## Change in volume per atom and distance to the site's neighbours of point defects in crystals that contain rhodium

Here are the calculated change in volume per atom and distance to the site's neighbours of 7 point defects in crystals that contain rhodium. Method: LDA, run in VASP.

```
crystal      crystal structure                      defect  change in volume (%)  mean distance to neighbours (Å)
Al3Rh2Ir                  Cmmm  Cd-doped, cell of 24 atoms                   1.9                           2.6597
Al8Co3Ni4Rh             P4/mmm                    6.25% Cd                   1.6                           2.7116
Li4HgRh2Si                 R3m  Ge-doped, cell of 32 atoms                   0.7                           2.5216
Ca3Rh4Sn13               Pm-3n  Pb-doped, cell of 40 atoms                   0.2                           3.3332
AlRh3                 P6_3/mmc  Ga-doped, cell of 24 atoms                   0.1                           2.6589
Pt3Rh               Cu3Au type                    16.7% Pd                  -0.6                           2.7276
Cu2RhMo                  P-6m2                      25% Mn                  -2.7                           2.6011
```

In this set, the change in volume per atom does not follow the distance to the site's neighbours in any clear way. Compare Al8Co3Ni4Rh with 6.25% Cd and Pt3Rh with 16.7% Pd. Their distance to the site's neighbours is almost the same, 2.7116 Å and 2.7276 Å, but the change in volume per atom differs: 1.6 % against -0.6 %.